For 13 crystals of four elements we have calculated the volume per atom, density, elastic constant C44 and elastic constant C33 with PET-OMat-S, using UPET, and the results are collected in the following table.

```
crystal	volume per atom (Å³)	density (g/cm³)	C44 (GPa)	C33 (GPa)
ZrHf2WN4 (P-3m1)	11.76	12.149	124.2	490.69
Sc2Ga2InN5 (R3m)	11.13	6.178	73.0	363.38
Co6GeSnC2 (P4/mmm)	10.90	8.671	29.3	322.24
Fe2CoNi2Pt5 (P4mm)	13.60	15.424	105.3	225.16
Fe2Co4GePb (P4/mmm)	12.90	10.095	74.7	198.97
Sc2Ni2SnSe (R3m)	18.24	6.146	46.5	173.49
CaMgSi2Ge2 (R3m)	21.68	3.393	27.1	88.59
Cd5HgSeS5 (P31m)	26.91	5.153	14.4	83.32
Ge5TeSe2S2 (R-3m)	22.46	5.270	39.9	82.02
Zn5Hg2Te6S (R3m)	30.17	5.997	15.9	81.58
PtGeTeS (R3m)	20.65	8.590	37.7	78.64
BaSnP2O8 (P-3m1)	15.33	4.026	35.5	77.83
MgCd5Te4Se2 (P3m1)	33.83	5.132	11.7	62.61
```

In most cases, a crystal with a higher density also has a higher elastic constant C44, though this should be read as a tendency rather than a strict rule. The tendency does not hold for Co6GeSnC2 and Sc2Ni2SnSe. With a higher density (8.671 g/cm³ against 6.146 g/cm³), Co6GeSnC2 still has a lower elastic constant C44 (29.3 GPa against 46.5 GPa).